We calculate the volume per atom and transverse speed of sound of 19 crystals that contain zirconium with PBEsol, running the unnamed code, and collect the results in this table. The formula alone fixes the mean atomic mass, so this column is not a calculated result.

| crystal | structure | mean atomic mass (u) | volume per atom (Å³) | transverse speed of sound (km/s) |
|---|---|---|---|---|
| MgZrAl2O6 | P4/mmm | 26.5 | 9.5 | 5.120 |
| ZrTa3C4 | Pm-3m | 85.3 | 11.3 | 4.258 |
| CeZr3O8 | Pm-3m | 45.1 | 11.4 | 3.897 |
| ZrTiO2 | P321 | 42.8 | 11.4 | 4.525 |
| Zr2NbCN2 | P3m1 | 52.6 | 11.6 | 4.832 |
| Zr3VC4 | Cmmm | 46.6 | 11.7 | 5.170 |
| Ba2ZrRuO6 | Fm-3m | 56.3 | 13.5 | 3.738 |
| Zr3HfO8 | C222 | 48.3 | 14.1 | 2.652 |
| BaSrZr2O6 | Pmm2 | 50.3 | 14.4 | 3.732 |
| BaNaZr2O6 | P4/mmm | 43.9 | 14.4 | 3.708 |
| Ba2ZrPbO6 | P4/mmm | 66.9 | 15.1 | 3.333 |
| ZrPt8 | I4/mmm | 183.5 | 15.4 | 2.207 |
| ZrTiCu | P4/nmm | 67.5 | 16.8 | 2.521 |
| ZrNbMo2 | Heusler | 94.0 | 17.0 | 2.235 |
| Zr2Ti2CuAg | P4mm | 74.9 | 17.7 | 2.495 |
| Zr3TiCo4Sb4 | P-43m | 87.0 | 17.8 | 3.217 |
| Zr4AgAu | P4/mmm | 111.6 | 20.5 | 2.194 |
| ZrHfS4 | I-4m2 | 66.3 | 22.8 | 2.656 |
| ZrTiO4 | P6_3mc | 33.8 | 27.2 | 2.659 |

Zr4AgAu shows the lowest transverse speed of sound (2.194 km/s), while Zr3VC4 shows the highest (5.170 km/s). The data show a tendency for the transverse speed of sound to fall as the volume per atom rises, so crystals with a larger volume per atom mostly show a lower transverse speed of sound. Compare ZrTiO4 with ZrPt8: ZrTiO4 has a larger volume per atom (27.2 Å³ against 15.4 Å³), and still its transverse speed of sound is higher (2.659 km/s against 2.207 km/s).